For 12 crystals that contain oxygen, the band gaps were calculated with VASP at the HSE06 level. The results are given in the table. All structures had been relaxed previously, using PBE. The column for the mean atomic mass is given by the formula and does not depend on the calculations.

| crystal | band gap (eV) | mean atomic mass (u) |
|---|---|---|
| WO3 (P4/ncc) | 1.86 | 58.0 |
| MgCd5O6 (Cm) | 1.47 | 56.9 |
| SrWO4 (I4_1/a) | 5.86 | 55.9 |
| Cu3AgO2 (R-3m) | 1.86 | 55.1 |
| BaSrZr2O6 (P4/mmm) | 4.73 | 50.3 |
| TaVO5 (Pm) | 1.84 | 44.6 |
| RuO2 (rutile) | 0.00 | 44.4 |
| AlAgO2 (P6_3/mmc) | 2.77 | 41.7 |
| YScO3 (P3m1) | 5.27 | 36.4 |
| Zn3SiO5 (P4/nmm) | 3.39 | 33.8 |
| TiO (rock salt) | 0.00 | 31.9 |
| BaNa2MgP2O8 (P-3) | 6.82 | 28.4 |

From the values obtained, no clear connection between the band gap and the mean atomic mass is found. Although WO3 and TaVO5 have almost equal band gaps (1.86 eV and 1.84 eV), a clear difference in the mean atomic mass is found, with 58.0 u against 44.6 u.